Bulk modulus, Debye temperature, density and longitudinal speed of sound computed for a set of crystals that contain bismuth

Below are calculated bulk modulus, Debye temperature, density and longitudinal speed of sound for 16 crystals that contain bismuth. The method throughout is MACE-MPA-0, and the code is MACE 0.3.16.

| crystal | structure | bulk modulus (GPa) | elastic Debye temperature (K) | density (g/cm³) | longitudinal speed of sound (km/s) |
|---|---|---|---|---|---|
| GaBi2SbTe6 | Cm | 21 | 108.16 | 6.73 | 2.14 |
| K4AgAuBi2 | C2/m | 18 | 129.85 | 5.01 | 2.41 |
| InCuSnBi | P3m1 | 37 | 127.69 | 7.96 | 2.52 |
| Tl2SnBiAsS6 | P3 | 24 | 150.37 | 5.43 | 2.62 |
| HgSiBiN | P3m1 | 50 | 146.87 | 8.01 | 2.89 |
| Lu2BiAs | R-3m | 65 | 213.05 | 10.00 | 3.38 |
| Bi4TeSO4 | Cmmm | 88 | 188.64 | 9.15 | 3.55 |
| Y4Bi3Sb | Pm-3m | 53 | 218.48 | 7.28 | 3.63 |
| Li6BiAs | P4/mmm | 30 | 319.94 | 4.07 | 3.96 |
| Zr5Bi3Sb | P6_3/mcm | 99 | 261.32 | 9.51 | 4.14 |
| MgZnBi4O12 | Pm | 81 | 344.11 | 7.33 | 4.41 |
| Ta4Fe4BiSb3 | P-43m | 218 | 298.17 | 12.17 | 5.00 |
| K2TaBiO6 | Amm2 | 85 | 414.34 | 6.46 | 5.08 |
| Ba2RuBiO6 | Fm-3m | 124 | 343.57 | 7.13 | 5.13 |
| Ba2NbBiO6 | Fm-3m | 131 | 334.70 | 6.73 | 5.31 |
| Li2VBiO6 | P4/m | 118 | 486.72 | 5.24 | 6.10 |

Crystals with a higher bulk modulus tend to have a higher longitudinal speed of sound as well, though this is a tendency and not a strict rule. For Lu2BiAs and Li6BiAs the rule breaks down. The bulk modulus is 65 GPa for Lu2BiAs and 30 GPa for Li6BiAs, while the longitudinal speed of sound is 3.38 km/s for Lu2BiAs and 3.96 km/s for Li6BiAs, so the longitudinal speed of sound of Lu2BiAs is lower.